Worked example: density and isotopically pure lattice thermal conductivity at 300 K of crystals of space group R3m that contain nitrogen

This table gives calculated values of density and isotopically pure lattice thermal conductivity at 300 K for 6 crystals of space group R3m that contain nitrogen. The calculations were done with PBEsol in VASP 6.6.1.

| crystal | density (g/cm³) | lattice thermal conductivity at 300 K, single isotopes (W/(m K)) |
|---|---|---|
| Sc3AlInN5 | 5.281 | 9.74 |
| Al2GaInN4 | 5.141 | 65.68 |
| AlN | 3.248 | 207.65 |
| AlBAsN | 4.248 | 135.50 |
| ScAlIn2N4 | 6.648 | 6.50 |
| InN | 6.895 | 76.99 |

Broadly speaking, where the density is higher, the isotopically pure lattice thermal conductivity at 300 K is lower. Not every pair follows this. The isotopically pure lattice thermal conductivity at 300 K of InN (76.99 W/(m K)) is higher than that of Sc3AlInN5 (9.74 W/(m K)), even though InN has a higher density, 6.895 g/cm³ against 5.281 g/cm³. The highest density in this table is that of InN, 6.895 g/cm³, while the lowest is that of AlN, 3.248 g/cm³.